# Computed volume per atom and band gap for a set of crystals of space group P6_3mc that contain sulfur

Calculations with rev-vdW-DF2, carried out in VASP 6.6.1, gave the volume per atom and band gap of 16 crystals of space group P6_3mc that contain sulfur shown in the table.

```
crystal	volume per atom (Å³)	band gap (eV)
BiSCl	28.0	1.575
MgPbSeS	27.3	1.302
SnS2	23.1	1.002
GaInS2	24.2	0.867
PtS2	19.2	0.710
HgPbSeS	28.9	0.557
SnSeS	24.8	0.548
MoTeS	21.1	0.452
BePbSeS	22.3	0.254
In2CuS4	22.4	0.000
WS2	17.7	0.000
PbS2	23.7	0.000
MoS2	17.4	0.000
VS2	16.9	0.000
ReTeS	20.7	0.000
GeS	22.3	0.000
```

In most cases, a larger band gap was accompanied by a larger volume per atom. The trend was broken by PtS2 and PbS2: although the band gap was larger for PtS2 (0.710 eV) than for PbS2 (0.000 eV), the volume per atom of PtS2 was smaller, at 19.2 Å³ against 23.7 Å³. Grouping the crystals showed that the 4 that contain selenium had an average volume per atom of 25.8 Å³, while the remaining ones had an average of 21.4 Å³. The volume per atom ranged from 16.9 Å³ for VS2 to 28.9 Å³ for HgPbSeS.